**Longitudinal speed of sound, Poisson's ratio and Young's modulus of crystals of space group Pmc2_1, calculated values**

I calculated the longitudinal speed of sound, Poisson's ratio and Young's modulus of 9 crystals of space group Pmc2_1 with MACE-MPA-0 in MACE. The results are in the table.

| crystal | longitudinal speed of sound (km/s) | Poisson's ratio | Young's modulus (GPa) |
|---|---|---|---|
| CrCoAs2 | 5.18 | 0.2493 | 170.21 |
| Ti2SiGe | 6.85 | 0.2704 | 199.10 |
| ZrHfSiC | 5.46 | 0.2770 | 209.04 |
| CrRuAs2 | 4.73 | 0.2788 | 145.16 |
| CoPdSi2 | 6.02 | 0.3068 | 184.75 |
| CoPtSiGe | 5.15 | 0.3113 | 198.22 |
| Zn3WN4 | 4.63 | 0.3278 | 102.20 |
| AlGaBi2 | 3.22 | 0.3295 | 45.37 |
| PdPt3Si4 | 4.90 | 0.3362 | 175.38 |

As a tendency, a higher Young's modulus goes with a higher longitudinal speed of sound. ZrHfSiC and Ti2SiGe go against this. The Young's modulus of ZrHfSiC is higher (209.04 GPa against 199.10 GPa), but its longitudinal speed of sound is lower (5.46 km/s against 6.85 km/s). With Young's moduli of 199.10 GPa and 198.22 GPa, Ti2SiGe and CoPtSiGe are close in Young's modulus, yet their longitudinal speeds of sound of 6.85 km/s and 5.15 km/s are not. The Young's modulus ranges from 45.37 GPa for AlGaBi2 to 209.04 GPa for ZrHfSiC. The mean Young's modulus is 193.30 GPa for the 5 crystals that contain silicon and 115.73 GPa for the remainder.